The table below lists the substitution energy and density of states near the Fermi level of 12 zirconium-doped crystals, calculated at the r2SCAN level with VASP.

```json
[
  {"crystal": "Ti3AlC2", "crystal structure": "P6_3/mmc", "defect": "Zr-doped, cell of 48 atoms", "substitution energy (eV)": 0.428, "DOS within 0.4 eV of the Fermi level (states/eV per atom)": 0.3},
  {"crystal": "Ti5Nb", "crystal structure": "P6/mmm", "defect": "Zr-doped, cell of 36 atoms", "substitution energy (eV)": 0.263, "DOS within 0.4 eV of the Fermi level (states/eV per atom)": 1.1},
  {"crystal": "TiTaSi4", "crystal structure": "F222", "defect": "Zr-doped, cell of 36 atoms", "substitution energy (eV)": 0.187, "DOS within 0.4 eV of the Fermi level (states/eV per atom)": 0.3},
  {"crystal": "Hf3Ti3C2N4", "crystal structure": "Cm", "defect": "Zr-doped, cell of 36 atoms", "substitution energy (eV)": -0.013, "DOS within 0.4 eV of the Fermi level (states/eV per atom)": 0.3},
  {"crystal": "TiAl2", "crystal structure": "I4_1/amd", "defect": "Zr-doped, cell of 24 atoms", "substitution energy (eV)": -0.082, "DOS within 0.4 eV of the Fermi level (states/eV per atom)": 0.4},
  {"crystal": "Hf4CN2", "crystal structure": "I-4m2", "defect": "Zr-doped, cell of 35 atoms", "substitution energy (eV)": -0.110, "DOS within 0.4 eV of the Fermi level (states/eV per atom)": 0.5},
  {"crystal": "Nb2Cr2CN", "crystal structure": "P4mm", "defect": "Zr-doped, cell of 24 atoms", "substitution energy (eV)": -0.207, "DOS within 0.4 eV of the Fermi level (states/eV per atom)": 0.5},
  {"crystal": "NbN", "crystal structure": "WC type", "defect": "Zr-doped, cell of 36 atoms", "substitution energy (eV)": -0.239, "DOS within 0.4 eV of the Fermi level (states/eV per atom)": 0.2},
  {"crystal": "Ti2Sn", "crystal structure": "P6_3/mmc", "defect": "Zr-doped, cell of 36 atoms", "substitution energy (eV)": -0.241, "DOS within 0.4 eV of the Fermi level (states/eV per atom)": 0.8},
  {"crystal": "FeNi3", "crystal structure": "Cu3Au type", "defect": "Zr-doped, cell of 32 atoms", "substitution energy (eV)": -0.388, "DOS within 0.4 eV of the Fermi level (states/eV per atom)": 0.6},
  {"crystal": "Ta4Ru3W", "crystal structure": "I4/mmm", "defect": "Zr-doped, cell of 32 atoms", "substitution energy (eV)": -0.493, "DOS within 0.4 eV of the Fermi level (states/eV per atom)": 0.8},
  {"crystal": "YNbN2", "crystal structure": "P6_3/mmc", "defect": "Zr-doped, cell of 32 atoms", "substitution energy (eV)": -0.840, "DOS within 0.4 eV of the Fermi level (states/eV per atom)": 0.1}
]
```

In this table there is no clear relationship between density of states near the Fermi level and substitution energy.

The defects carry no charge, and the energies quoted assume atoms are exchanged with the pure elements.